### Computed elastic constant C12 and shear modulus for crystals of space group R-3m

The following table gives the elastic constant C12 and shear modulus for 12 crystals of space group R-3m. Every entry is the result of a PET-MAD-S 1.6 calculation performed with UPET.

| crystal | C12 (GPa) | shear modulus (GPa) |
|---|---|---|
| CsRbCl2 | 8 | 8.00 |
| SrPbCl4 | 30 | 13.64 |
| Mg4GaBi | 23 | 26.69 |
| Mg4Al3In | 33 | 27.87 |
| MgCdSe2 | 38 | 36.12 |
| Ge4SeS3 | 26 | 36.18 |
| CuScO2 | 67 | 51.49 |
| ZrTaSi2 | 79 | 54.79 |
| Ti2SiC | 75 | 104.63 |
| Ta3NbC4 | 130 | 134.60 |
| Zr2Nb2C3N | 132 | 146.36 |
| ScZrN2 | 103 | 157.37 |

On the whole, crystals with a higher elastic constant C12 also have a higher shear modulus, although the rule is not without exceptions. A counterexample: Mg4Al3In (elastic constant C12 33 GPa, shear modulus 27.87 GPa) and Ge4SeS3 (elastic constant C12 26 GPa, shear modulus 36.18 GPa). The elastic constant C12 of Mg4Al3In is higher, yet its shear modulus is lower.